# Elastic constant C13 and shear modulus of crystals of four elements

This table gives calculated values of the elastic constant C13 and shear modulus for 7 crystals of four elements. The calculations used PET-OMAD-S as implemented in UPET.

| crystal | structure | C13 (GPa) | shear modulus (GPa) |
|---|---|---|---|
| Zn2Hg3Te3Se2 | R3m | 33 | 15.3 |
| TaNb3Si2C6 | P3m1 | 137 | 69.1 |
| Y4AlGaN6 | P-3m1 | 99 | 61.4 |
| GaIn4Sb3As2 | R3m | 27 | 21.6 |
| In3B4Sb4As3 | R3m | 56 | 24.3 |
| Zn2AlAgSe4 | I-42m | 52 | 23.7 |
| YSc2In3N6 | P3m1 | 94 | 99.8 |

- The shear modulus ranges from 15.3 GPa for Zn2Hg3Te3Se2 to 99.8 GPa for YSc2In3N6.
- There is a tendency for a higher elastic constant C13 to go with a higher shear modulus.
- One counterexample is Zn2Hg3Te3Se2, whose elastic constant C13 of 33 GPa is higher than that of GaIn4Sb3As2 (27 GPa), although its shear modulus, 15.3 GPa, is lower than the 21.6 GPa of GaIn4Sb3As2.